The distance to the site's neighbours, change in volume per atom and density of states near the Fermi level shown here were calculated for 7 point defects in crystals that contain indium with VASP at the r2SCAN level.

```
crystal     crystal structure                                        defect  mean distance to neighbours (Å)  change in volume (%)  DOS within 0.4 eV of the Fermi level (states/eV per atom)
InTe                   I4/mmm  25% P, +1% biaxial strain in the (001) plane                           2.9581                −5.401                                                       0.35
CaIn2                P6_3/mmc                                        25% Ag                           3.1830                −3.956                                                       0.46
Al2InPN2                 P3m1                                       12.5% C                           2.0724                −0.080                                                       0.08
Al2In2Sb3P                R3m                    Ge-doped, cell of 32 atoms                           2.5785                 0.197                                                       0.15
InPd5P                 P4/mmm                     S-doped, cell of 28 atoms                           2.4534                 0.431                                                       0.25
In2Cu3Pd3                Pmm2                                      16.7% Au                           2.7582                 2.525                                                       0.31
In2Pd2Bi                 P3m1                                        25% Pb                           2.8807                 2.698                                                       0.42
```

The largest distance to the site's neighbours belongs to CaIn2 with 25% Ag with 3.1830 Å, the smallest distance to the site's neighbours to Al2InPN2 with 12.5% C with 2.0724 Å. Most crystals with a higher density of states near the Fermi level also have a larger distance to the site's neighbours, with some exceptions. S-doped InPd5P and Ge-doped Al2In2Sb3P go against this. S-doped InPd5P has the higher density of states near the Fermi level (0.25 states/eV per atom against 0.15 states/eV per atom), yet its distance to the site's neighbours, 2.4534 Å, is smaller than that of Ge-doped Al2In2Sb3P, 2.5785 Å. Averaged over the 3 crystals that contain phosphorus, the distance to the site's neighbours is 2.3681 Å. For the remaining crystals it is 2.9450 Å.